### Computed lattice parameter a and formation energy across crystals of space group P6_3/mmc that contain fluorine

For 8 crystals of space group P6_3/mmc that contain fluorine, the lattice parameter a and formation energy were calculated with PBE+U, using VASP 6.6.1, and the results are collected in the table. No calculation enters the mean atomic mass, which follows from the composition given by each formula.

\begin{tabular}{lrrr}
\hline
crystal & mean atomic mass (u) & a (Å) & formation energy (eV/atom) \\
\hline
K3ZnNi2F9 & 31 & 5.838 & -2.712 \\
Rb3MgFe2F9 & 38 & 6.045 & -3.031 \\
K3Mn2FeF9 & 30 & 6.073 & -2.933 \\
Cs3Mg2NiF9 & 45 & 6.128 & -3.192 \\
Rb3Fe2F9 & 39 & 6.160 & -2.886 \\
CsK2V2F9 & 35 & 6.213 & -3.172 \\
Cs3Fe2CoF9 & 49 & 6.250 & -2.715 \\
Cs3ZnFe2F9 & 50 & 6.256 & -2.764 \\
\hline
\end{tabular}

In the lattice parameter a column, the top value is found for Cs3ZnFe2F9 and the bottom value for K3ZnNi2F9, 6.256 Å and 5.838 Å respectively. In most pairs of crystals, the one with the higher mean atomic mass also has the larger lattice parameter a. Compare Cs3Mg2NiF9 with CsK2V2F9: although Cs3Mg2NiF9 has the higher mean atomic mass, 45 u as opposed to 35 u, its lattice parameter a (6.128 Å) is smaller than that of CsK2V2F9 (6.213 Å). Splitting the table into the 4 crystals that contain caesium and the rest gives mean lattice parameter a values of 6.212 Å and 6.029 Å.